### Band gap and lattice parameter a of crystals of space group P31m that contain nitrogen from calculation

Listed below are 7 crystals of space group P31m that contain nitrogen, each with its band gap and lattice parameter a as calculated with LDA in GPAW 26.7.0.

| crystal | band gap (eV) | a (Å) |
|---|---|---|
| Al2InB3N6 | 3.1 | 5.00 |
| AlIn2B3N6 | 2.1 | 5.10 |
| AlGa5N6 | 2.4 | 5.50 |
| Al6AsN5 | 2.9 | 5.60 |
| Al5GaP2N4 | 1.0 | 5.80 |
| Al5GaAs2N4 | 0.3 | 5.88 |
| Al6As5N | 0.8 | 6.61 |

Crystals with a larger lattice parameter a mostly have a smaller band gap. For Al6AsN5, the lattice parameter a of 5.60 Å exceeds the 5.10 Å of AlIn2B3N6, yet its band gap is larger, 2.9 eV against 2.1 eV, contrary to the trend. Of the crystals listed, Al2InB3N6 has the largest band gap, 3.1 eV, and Al5GaAs2N4 the smallest, 0.3 eV. Measured band gaps are usually larger than those calculated with LDA. These calculations leave open whether all of the crystals can be made. Some of them exist only on paper.